The table lists band gaps for 9 crystals of space group C2/c, calculated with TPSS in VASP 6.6.1. Before these calculations, all structures were relaxed with r2SCAN. The mean atomic mass is not a result of the calculations, but follows directly from the chemical formula.

<table>
<tr><th>crystal</th><th>mean atomic mass (u)</th><th>band gap (eV)</th></tr>
<tr><td>AuSb4</td><td>136.8</td><td>0.00</td></tr>
<tr><td>AlCuAg2</td><td>76.6</td><td>0.00</td></tr>
<tr><td>YTaO4</td><td>55.6</td><td>4.21</td></tr>
<tr><td>TaAsO5</td><td>48.0</td><td>3.73</td></tr>
<tr><td>NaSbO2</td><td>44.2</td><td>1.47</td></tr>
<tr><td>TaPO5</td><td>41.7</td><td>3.78</td></tr>
<tr><td>CdSi2SnO6</td><td>38.3</td><td>3.08</td></tr>
<tr><td>ScAlO3</td><td>24.0</td><td>4.14</td></tr>
<tr><td>SiO2</td><td>20.0</td><td>6.22</td></tr>
</table>

Crystals with a higher mean atomic mass tend to have a smaller band gap, though not in every case. The tendency does not hold for YTaO4 and CdSi2SnO6. Although the mean atomic mass of YTaO4 is higher (55.6 u compared with 38.3 u), its band gap of 4.21 eV is larger than the 3.08 eV of CdSi2SnO6.